# Maximum gap near the Fermi level and substitution energy across zinc-doped crystals

This entry collects maximum gap near the Fermi level and substitution energy of 8 zinc-doped crystals. We calculated everything with PBEsol, using SIESTA 5.4.2.

```
crystal    crystal structure                                                                defect  max. gap near the Fermi level (eV)  substitution energy (eV)
Al5InN6                 P3m1                                            Zn-doped, cell of 48 atoms                                 1.6                      4.15
LiHS                    Ama2                                            Zn-doped, cell of 48 atoms                                 3.1                      3.03
Al2GaInN4              P-42m     Zn-doped, +1% biaxial strain in the (001) plane, cell of 32 atoms                                 1.9                      2.30
AlInO3                   R3c                                            Zn-doped, cell of 40 atoms                                 2.5                      2.03
Cu3AgI4                P-43m                                            Zn-doped, cell of 32 atoms                                 1.1                      1.21
Al7Te10                  R32                                            Zn-doped, cell of 34 atoms                                 1.5                      0.77
YSc2InN4               I-4m2  Zn-doped, −0.75% biaxial strain in the (001) plane, cell of 40 atoms                                 0.6                      0.73
Hg6Si2O7                C2/m                                            Zn-doped, cell of 30 atoms                                 1.4                     -0.52
```

Roughly speaking, substitution energy follows maximum gap near the Fermi level: a larger maximum gap near the Fermi level mostly goes with a higher substitution energy. Compare Zn-doped AlInO3 with Zn-doped Al5InN6: maximum gap near the Fermi level is 2.5 eV and 1.6 eV, substitution energy is 2.03 eV and 4.15 eV. So Zn-doped AlInO3 has the larger maximum gap near the Fermi level but the lower substitution energy. Of all crystals in the table, Zn-doped LiHS has the largest maximum gap near the Fermi level (3.1 eV) and Zn-doped YSc2InN4 the smallest maximum gap near the Fermi level (0.6 eV).

For the record: neutral defects only, and the energies assume atoms are exchanged with the pure elements.